Calculations with PET-MAD-S 1.6 in UPET have now been completed for 9 point defects in crystals that contain rhodium, and the table presents the resulting change in volume per atom and distance to the site's neighbours.

```
crystal     crystal structure                      defect  change in volume (%)  mean distance to neighbours (Å)
AlRh                CsCl type                    12.5% Pt                 1.130                            2.616
Li4HgRh2Si                R3m  In-doped, cell of 32 atoms                 3.081                            2.717
Rh2Ru5                   C2/m  Au-doped, cell of 35 atoms                 0.766                            2.740
RhSi                    P2_13  Ga-doped, cell of 32 atoms                 0.843                            2.565
Rh                        fcc  Mg-doped, cell of 27 atoms                 0.200                            2.683
Al2CuRh                  Pmm2  Ag-doped, cell of 24 atoms                 2.076                            2.672
PtRhRu2                  Pmm2                    12.5% Au                 1.874                            2.774
RhRu4                P6_3/mmc                    16.7% Pt                 0.400                            2.707
Al2Cu2Rh                  R3m                    12.5% Si                -0.583                            2.630
```

The values of change in volume per atom and distance to the site's neighbours do not appear to be related in any systematic way here. The values of distance to the site's neighbours are bounded by those of PtRhRu2 with 12.5% Au and Ga-doped RhSi, at 2.774 Å and 2.565 Å respectively.